For 14 tellurium vacancies, we compute the maximum shift of a host atom and gap between filled and empty levels with PBE+D3(BJ), using VASP 6.6.1, and collect the results in the table below.

```
crystal	crystal structure	defect	max. shift of a host atom (Å)	gap between filled and empty levels (eV)
Al2TeSe	R3m	Te vacancy, cell of 27 atoms	0.525	0.771
Bi3SbTe6	R3m	Te vacancy (site 2 of 6), cell of 29 atoms	0.377	0.360
Bi5SbTe9	Cm	Te vacancy (site 2 of 6), cell of 29 atoms	0.448	0.317
Sb4Te3Se3	P2/m	Te vacancy (3-fold site), cell of 29 atoms	0.425	0.249
BiSbTe3	P2_1/m	Te vacancy (next to 3 Bi and 3 Sb), cell of 29 atoms	0.511	0.214
BiSbTe2Se	R3m	Te vacancy (next to 3 Bi), cell of 34 atoms	0.236	0.173
Sb4Te5Se	Cm	Te vacancy (site 4 of 5), cell of 29 atoms	0.509	0.139
Sb2Te2Se	R3m	Te vacancy (3-fold site), cell of 34 atoms	0.175	0.131
Bi4Te3	R-3m	Te vacancy (3-fold site), cell of 27 atoms	0.216	0.123
Mo2TeSe3	P-3m1	Te vacancy, cell of 35 atoms	0.063	0.119
Sb2Te3	Pnma	Te vacancy (site 3 of 3), cell of 39 atoms	0.248	0.109
InSbTe2Se	R3m	Te vacancy (next to 3 In), cell of 34 atoms	0.286	0.000
WMoTeS3	P3m1	Te vacancy (site 2 of 2), cell of 35 atoms	0.095	0.000
Bi5SbTe6	P3m1	Te vacancy (site 3 of 6), cell of 35 atoms	0.175	0.000
```

Crystals with a larger maximum shift of a host atom tend to have a larger gap between filled and empty levels as well. Compared with the Te vacancy in Sb2Te2Se, the Te vacancy in InSbTe2Se goes against the trend. It has a larger maximum shift of a host atom, 0.286 Å instead of 0.175 Å, and still its gap between filled and empty levels of 0.000 eV is smaller than the 0.131 eV of the Te vacancy in Sb2Te2Se. Of all the crystals here, the Te vacancy in Al2TeSe shows the largest maximum shift of a host atom, at 0.525 Å, while the Te vacancy in Mo2TeSe3 shows the smallest maximum shift of a host atom, at 0.063 Å.